## Density and volume per atom of crystals with the Heusler structure

The density and volume per atom of 13 crystals with the Heusler structure were calculated with LDA in VASP, and the results are collected in the following table. The mean atomic mass is not a result of the calculations but follows directly from the chemical formula.

| crystal | density (g/cm³) | mean atomic mass (u) | volume per atom (Å³) |
|---|---|---|---|
| Al2CoRu | 7.393 | 53.49 | 12.02 |
| ZrTiNi2 | 7.539 | 64.12 | 14.12 |
| LiGa2Pd | 7.716 | 63.20 | 13.60 |
| LiCo2Ge | 7.947 | 49.36 | 10.31 |
| FeCo2Si | 8.104 | 50.45 | 10.34 |
| MnGa2Ni | 9.110 | 63.27 | 11.53 |
| LiPd2Ge | 9.241 | 73.10 | 13.14 |
| V2AlRe | 9.804 | 78.77 | 13.34 |
| TiPd2Sn | 9.931 | 94.85 | 15.86 |
| LiIn2Pt | 10.653 | 107.92 | 16.82 |
| LiAlAu2 | 12.180 | 106.97 | 14.58 |
| TaInRu2 | 13.456 | 124.48 | 15.36 |
| InAuPd2 | 13.666 | 131.16 | 15.94 |

The volume per atom ranges from 10.31 Å³ for LiCo2Ge to 16.82 Å³ for LiIn2Pt. Volume per atom and mean atomic mass are positively correlated in this set: crystals whose volume per atom is larger mostly have a higher mean atomic mass. This does not apply to every pair. ZrTiNi2 has a larger volume per atom than V2AlRe (14.12 Å³ and 13.34 Å³) and nevertheless a lower mean atomic mass (64.12 u and 78.77 u). The comparison of LiGa2Pd with LiPd2Ge also departs from the trend. Although the volume per atom of LiGa2Pd is larger (13.60 Å³ compared with 13.14 Å³), its mean atomic mass of 63.20 u is lower than the 73.10 u found for LiPd2Ge. Although the volume per atom of TiPd2Sn, 15.86 Å³, is almost equal to that of InAuPd2, 15.94 Å³, their mean atomic masses differ clearly, at 94.85 u and 131.16 u.